Using UPET with PET-OMAD-S, we obtained the elastic constant C33 and shear modulus of 11 crystals that contain nitrogen, listed below.

| crystal | structure | C33 (GPa) | shear modulus (GPa) |
|---|---|---|---|
| Ta3WN4 | P-3m1 | 754.0 | 218 |
| Zr2Hf2TiN5 | I4mm | 531.7 | 144 |
| ZrHfCN | P4/mmm | 530.9 | 161 |
| Al3Ga2BN6 | P3m1 | 416.4 | 74 |
| LaIn2N3 | P-3m1 | 395.9 | 96 |
| Si3Ge3N8 | P3 | 375.3 | 107 |
| Nb3Ru2N5 | R-3m | 324.6 | 120 |
| HfTiMoN3 | P3m1 | 313.8 | 76 |
| YMo4N5 | P4/mmm | 232.1 | 26 |
| Ga5AsP2N2 | R3m | 215.0 | 49 |
| TlAu3IN | P3m1 | 22.7 | 7 |

At the two ends of the elastic constant C33 range sit Ta3WN4, with 754.0 GPa, and TlAu3IN, with 22.7 GPa. As a general tendency, the elastic constant C33 is higher in crystals whose shear modulus is higher. The trend does not hold for Nb3Ru2N5 and Al3Ga2BN6. Although Nb3Ru2N5 has the higher shear modulus (120 GPa versus 74 GPa), its elastic constant C33 of 324.6 GPa is lower than the 416.4 GPa of Al3Ga2BN6.